Listed here are 6 films that contain copper with their mean nearest-neighbour distance and surface energy, calculated at the rigid-ion Morse level using LAMMPS 22 Jul 2025.

| crystal | crystal structure | film | mean nearest-neighbour distance (Å) | surface energy (J/m²) |
|---|---|---|---|---|
| LiCuO(110) | I4/mmm | 6.0 Å | 1.8994 | 0.3 |
| Cu2O(111) | Pn-3m | 9.8 Å | 1.8465 | 0.7 |
| AlCuO2(11-20) | P6_3/mmc | 7.2 Å | 1.8145 | 1.5 |
| SrFeCuO3(010) | Amm2 | 7.9 Å | 1.9447 | 1.4 |
| CuScO2(11-20) | P6_3/mmc | 8.1 Å | 1.9056 | 1.2 |
| ScAlCu2O4(11-20) | P-3m1 | 6.0 Å | 1.8595 | 1.0 |

In this table, the mean nearest-neighbour distance and the surface energy show no clear relation to each other.